The 12 crystals of space group P4/mmm in the table were treated with SevenNet-l3i5 in SevenNet 0.13.0, and their elastic constant C12, longitudinal speed of sound and minimum optical phonon frequency are given as calculated.

| crystal | C12 (GPa) | longitudinal speed of sound (km/s) | min. optical phonon at Γ (cm⁻¹) |
|---|---|---|---|
| LiZnCu2 | 75.8 | 4.42 | 138 |
| NiMo | 278.9 | 6.05 | 137 |
| VAl2Ge | 93.4 | 5.42 | 113 |
| Co2Ni5Pt | 131.7 | 5.84 | 113 |
| YCd4PO4 | 80.7 | 4.64 | 52 |
| Ce3ZrO8 | 177.2 | 6.53 | 50 |
| Zr2CuPt | 120.2 | 4.07 | 47 |
| SrAl2PbO6 | 139.9 | 5.99 | −87 |
| NaLaZr2O6 | 66.0 | 6.99 | −114 |
| Na2TaNbO6 | 72.6 | 7.67 | −153 |
| CaHf2SnO6 | 82.0 | 6.15 | −153 |
| Ca2ZrHfO6 | 146.0 | 7.27 | −216 |

The lowest elastic constant C12, 66.0 GPa, belongs to NaLaZr2O6, and the highest, 278.9 GPa, to NiMo. Ranked by elastic constant C12, the crystals show no orderly sequence in minimum optical phonon frequency. YCd4PO4 and CaHf2SnO6 are almost alike in elastic constant C12, at 80.7 GPa and 82.0 GPa, while their values of minimum optical phonon frequency, 52 cm⁻¹ and −153 cm⁻¹, are well apart.

Imaginary phonon frequencies are given in the table as negative values. Each one indicates an instability of the structure in its present form.